Crystals that contain nitrogen, elastic constant C11 and Poisson's ratio

Here are calculated elastic constant C11 and Poisson's ratio for 8 crystals that contain nitrogen. The calculations were done with PET-OMAD-S+D3(BJ) in UPET.

```
crystal,C11 (GPa),Poisson's ratio
Zn2BrN (P3m1),140.44,0.3915
Zr3Si3N8 (P-6),78.75,0.3864
Ti3Si3N8 (P-6),226.48,0.3769
Hf3Si3N8 (P-6),172.90,0.3568
ZnSiN2 (R-3m),545.26,0.3080
MgGeN2 (I-42d),249.45,0.2920
GaB5N6 (P-62m),738.72,0.2775
LiAlSi2N4 (I-4),292.24,0.2452
```

Poisson's ratio ranges from 0.2452 for LiAlSi2N4 up to 0.3915 for Zn2BrN. Sorting by Poisson's ratio puts the crystals roughly, but not exactly, in order of falling elastic constant C11. Zn2BrN does not fit the trend. Compared with Zr3Si3N8, its Poisson's ratio is higher (0.3915 against 0.3864), while its elastic constant C11 is higher (140.44 GPa against 78.75 GPa). In the series Ti3Si3N8 0.3769, Zr3Si3N8 0.3864, Hf3Si3N8 0.3568, only one element changes, moving down its group, but the Poisson's ratio neither rises nor falls all the way.